On the density, density of states near the Fermi level and bulk modulus of crystals of space group P-3m1 that contain molybdenum

The following table holds calculated density, density of states near the Fermi level and bulk modulus for 10 crystals of space group P-3m1 that contain molybdenum. The calculations used PBEsol and were run in the unnamed code.

```
crystal   density (g/cm³)  DOS within 0.2 eV of the Fermi level (states/eV per atom)  bulk modulus (GPa)
TaMo2C2N           10.967                                                      0.469                 343
TaMo3N4            10.892                                                      0.352                 374
Ta2MoC3            12.799                                                      0.405                 348
VMo3N4              8.638                                                      0.419                 374
TaMoC2             11.499                                                      0.563                 335
Ti3Al2Mo            5.201                                                      0.448                 147
WMoN2              12.962                                                      0.435                 397
Nb2Mo               9.368                                                      0.847                 211
WMo3N4             11.121                                                      0.362                 390
W5Mo4              15.492                                                      0.508                 307
```

No crystal here exceeds WMoN2 in bulk modulus, and none falls below Ti3Al2Mo. A higher bulk modulus is, for the most part, accompanied by a lower density of states near the Fermi level. The tendency does not hold for TaMoC2 and Ti3Al2Mo. Although TaMoC2 has a higher bulk modulus (335 GPa, compared with 147 GPa), its density of states near the Fermi level is higher: 0.563 states/eV per atom against 0.448 states/eV per atom. Likewise, WMoN2 has the higher bulk modulus when compared with TaMo3N4 (397 GPa against 374 GPa), but the density of states near the Fermi level of WMoN2, 0.435 states/eV per atom, is higher than that of TaMo3N4, 0.352 states/eV per atom. Among the crystals, 5 contain nitrogen. Their bulk moduli average 376 GPa, those of the others 270 GPa.